Results for films with (100) faces: minimum direct gap, ionisation energy and electron affinity

For this sheet I ran HSE06@PBE calculations in GPAW 26.7.0 on 11 films with (100) faces. The table gives the resulting minimum direct gap, ionisation energy and electron affinity. I did not relax the structures again, as this had been done beforehand with PBE.

```
crystal               crystal structure                     film  minimum direct gap (eV)  ionisation energy (eV)  electron affinity (eV)
MgZnF4(100)                        Cmmm                   13.4 Å                      6.7                    10.9                   4.274
BaSrF4(100)                      Pmn2_1                    4.0 Å                      8.4                     9.6                   1.174
SnO2(100)                        rutile                   14.5 Å                      2.7                     9.4                   6.678
Al3GaO6(100)                          –  12 Å, Ga at the surface                      5.4                     8.5                   3.193
SiO2(100)                      P4_12_12                   10.2 Å                      4.1                     8.4                   4.272
LiAg3Cl4(100)                      C2/m                   19.1 Å                      3.0                     7.2                   4.142
HfO2(100)                      P4_2/nmc                   19.7 Å                      5.5                     7.0                   1.486
SrI2(100)                          Pnma                   18.9 Å                      4.7                     6.9                   2.142
MgGeN2(100)                      Pna2_1                    5.6 Å                      2.7                     5.8                   3.200
Sr3Cd3Ge3Te8Se4(100)                  –  13 Å, Se at the surface                      1.3                     5.8                   4.513
Si2Ge(100)                         C2/m          5.9 Å, H-capped                      2.2                     5.2                   3.068
```

In most cases, the crystal with the larger minimum direct gap also has the higher ionisation energy. Not every pair follows this. For HfO2(100) the minimum direct gap is 5.5 eV and for SnO2(100) it is 2.7 eV, so HfO2(100) has the larger minimum direct gap, yet the ionisation energy of HfO2(100), 7.0 eV, is lower than that of SnO2(100), 9.4 eV.

The minimum direct gap is largest for BaSrF4(100), with 8.4 eV, and smallest for Sr3Cd3Ge3Te8Se4(100), with 1.3 eV. The mean minimum direct gap is 2.1 eV among the 3 crystals that contain germanium and 5.1 eV among the others.